For 15 crystals of three elements, the densities of states at the Fermi level were computed with r2SCAN in VASP, and the results appear in the table. All crystal structures had been relaxed beforehand using PBE. The column of mean atomic masses derived from the formulas, not from the calculations.

```
crystal            DOS at the Fermi level (states/eV per atom)  mean atomic mass (u)
NbBiSe4 (Cmmm)                                           0.202                   103
BaPd2As2 (I4/mmm)                                        0.415                   100
NbSbSe4 (Cmmm)                                           0.277                    88
Ni3PtGe4 (Pm)                                            0.334                    83
WMoN2 (Pmm2)                                             0.531                    77
AlNi6Sn2 (P-62m)                                         0.581                    69
Ni6Sn2C (P-62m)                                          0.319                    67
MgInNi2 (Heusler)                                        0.590                    64
ZnCd3O4 (Pm-3m)                                          0.014                    58
WMoO5 (I4mm)                                             0.391                    51
VWO4 (Cmmm)                                              0.271                    50
TiAl6W (P4/mmm)                                          0.278                    49
Fe4Si3Ge (R3)                                            0.681                    48
CaCdO2 (P4/mmm)                                          0.076                    46
CaCuO2 (P4/mmm)                                          0.171                    34
```

There was no obvious pattern connecting the density of states at the Fermi level to the mean atomic mass in this set. Similar densities of states at the Fermi level did not mean similar mean atomic masses: NbSbSe4 and TiAl6W had 0.277 states/eV per atom and 0.278 states/eV per atom, but 88 u and 49 u.